## Computed minimum direct gaps for crystals that contain titanium

Below are 16 crystals that contain titanium with their minimum direct gaps. We computed them with HSEsol, using the unnamed code. Geometries were taken from an earlier relaxation with PBEsol. The column with mean atomic mass needs no calculation. The formula fixes it.

```
crystal    structure  minimum direct gap (eV)  mean atomic mass (u)
TiSiC2        P6_3mc                     1.66                  25.0
TiSiC2           R3m                     2.18                  25.0
BaCaTi2O6      Fm-3m                     3.28                  36.9
TiO2          P3_221                     5.13                  26.6
ZrTiPb2O6       Amm2                     3.20                  64.9
ZrHf2TiO8       Pmm2                     3.83                  52.0
La2TiCdO6      Fm-3m                     4.16                  53.4
Ba2TiSnO6       Pmm2                     4.12                  53.7
TiO2            Pbcn                     4.25                  26.6
ZrTi3O8         Pmm2                     4.55                  30.2
TiCdCu2S4      I-42m                     1.91                  52.0
KLaTi2O6        Amm2                     3.52                  37.0
Na4TiP2O9       Cmme                     4.55                  21.6
TiSnPb2O6       P4mm                     3.44                  67.7
Ti4TeO7         Pmm2                     0.85                  35.9
Ba2ZrTiO6      Fm-3m                     3.86                  51.0
```

In this set, the minimum direct gap does not follow the mean atomic mass in any clear way. In minimum direct gap, Ti4TeO7 sits at the bottom with 0.85 eV. TiO2 (P3_221) sits at the top with 5.13 eV. Of the crystals, 13 contain oxygen. Their mean minimum direct gap is 3.75 eV, against 1.92 eV for the others. With 52.0 u and 51.0 u, TiCdCu2S4 and Ba2ZrTiO6 are nearly equal in mean atomic mass. Their minimum direct gap is not: 1.91 eV versus 3.86 eV.

Calculations like these cannot tell whether each crystal can be made. Some of them exist only on paper.